Using MACE 0.3.16 and MACE-MPA-0, the shear modulus and maximum zone-centre phonon frequency without LO shift were calculated for 14 crystals that contain lanthanum, as listed in the table below.

| crystal | structure | shear modulus (GPa) | max. phonon at Γ, no LO shift (cm⁻¹) |
|---|---|---|---|
| LiLaSn2O6 | P4/mmm | 72.31 | 744 |
| LaLuSc2O6 | R3 | 57.00 | 581 |
| LaZnPO | R-3m | 48.49 | 394 |
| La3ScO6 | R3 | 43.63 | 522 |
| La2MnGa6 | Fm-3m | 41.51 | 196 |
| LaRu2BiO6 | R3 | 38.45 | 474 |
| Sr2LaTaP4 | C2/m | 37.31 | 282 |
| LaYAl2O6 | P-3m1 | 35.46 | 840 |
| La3Sb2S | P-3m1 | 30.80 | 190 |
| RbLaMg4As4 | P2/m | 29.12 | 261 |
| Ba2LaAg5O6 | C2/m | 20.25 | 490 |
| La2Cu2Ag | P4/mbm | 18.92 | 160 |
| La7Co3 | P6_3mc | 14.83 | 125 |
| LaYSe3 | P3m1 | 12.64 | 186 |

Looking at the maximum zone-centre phonon frequency without LO shift, La7Co3 is at the low end of the table with 125 cm⁻¹ and LaYAl2O6 at the high end with 840 cm⁻¹. A higher maximum zone-centre phonon frequency without LO shift tends to come with a higher shear modulus in this table. It does not hold for LaYAl2O6 and LaZnPO. Here the crystal with the higher maximum zone-centre phonon frequency without LO shift, LaYAl2O6 (840 cm⁻¹ against 394 cm⁻¹), is also the one whose shear modulus is lower (35.46 GPa against 48.49 GPa). Averaged over the 7 crystals that contain oxygen, the maximum zone-centre phonon frequency without LO shift is 578 cm⁻¹. For the rest it is 200 cm⁻¹.